## Band gaps of crystals of four elements

This page collects the calculated band gaps of 10 crystals of four elements, obtained with LDA in PySCF 2.15.1. All crystal structures had been relaxed with another method, r2SCAN, before these runs. Unlike the other columns, the mean atomic mass is taken from the formula.

```
crystal             band gap (eV)  mean atomic mass (u)
ZrBN2Cl (I-4m2)              2.45                    33
Y2GaInAs4 (P4/mmm)           0.00                    83
LaScAg2O4 (P2/m)             2.33                    58
HfTiNbN3 (P-3m1)             0.00                    60
BaSrZr2O6 (I-42m)            3.33                    50
AlGaB4N6 (Pm)                2.83                    19
Ag2GePbTe4 (Ama2)            0.56                   126
Co3Mo3Si2Ge2 (Pm)            0.00                    67
Al2In4Sb3N3 (P3m1)           0.00                    77
SrCaTi2O6 (R3)               3.59                    32
```

On the whole, the mean atomic mass is lower where the band gap is larger. Not all crystals follow this. Ag2GePbTe4 has a larger band gap than HfTiNbN3 (0.56 eV against 0.00 eV) but a higher mean atomic mass (126 u against 60 u). The LDA band gaps should be read as underestimates, since they are usually smaller than measured. Some of these crystals exist only on paper, and calculations like these cannot tell whether all of them can be made.